Calculations with PBE, carried out in GPAW, provided the density and mean nearest-neighbour distance of the 9 crystals of space group Cm given in the table.

```
crystal	density (g/cm³)	mean nearest-neighbour distance (Å)
GeSnSb4Se8	5.334	2.658
TaNbAl2O8	5.219	1.877
Al3In3Bi3AsP2	5.475	2.548
Zn6Se5S	4.937	2.440
Ge2SnSe3	5.449	2.692
Pb6TeSe3S2	7.464	2.930
GaIn3Sb2As2	5.377	2.670
Ag2As2Te3S3	4.556	2.478
Si3Ge8Sn3	4.758	2.496
```

The highest density in the table is found for Pb6TeSe3S2, at 7.464 g/cm³, and the lowest for Ag2As2Te3S3, at 4.556 g/cm³. In general, a larger mean nearest-neighbour distance is accompanied by a higher density. An exception to this trend is GaIn3Sb2As2: its mean nearest-neighbour distance is larger than that of Al3In3Bi3AsP2 (2.670 Å vs 2.548 Å), yet its density is lower (5.377 g/cm³ vs 5.475 g/cm³). Averaged over the 4 crystals that contain selenium, the density is 5.796 g/cm³. For the other crystals, the average is 5.077 g/cm³.